Listed here are 10 crystals of space group R32 with their band gap and density. The values come from calculations with PBE, run in VASP 6.6.1.

```
crystal    band gap (eV)  density (g/cm³)
LiMgOs2O6           0.00              8.0
Zr3O                0.00              6.7
SrLaSn2O6           0.00              6.3
Sc2NbPbO6           0.00              6.1
CdSiO3              1.54              5.9
BaAl2SnO6           0.31              5.9
SrZrFe2O6           0.93              5.5
LaY3B4O12           4.09              4.1
LiCrC2O6            1.87              2.9
NaNO3               2.84              2.1
```

Of the crystals listed, LiMgOs2O6 has the highest density, 8.0 g/cm³, and NaNO3 the lowest, 2.1 g/cm³. A larger band gap goes, on the whole, with a lower density. Against the trend, CdSiO3 combines a larger band gap than SrZrFe2O6 (1.54 eV versus 0.93 eV) with a higher density (5.9 g/cm³ versus 5.5 g/cm³).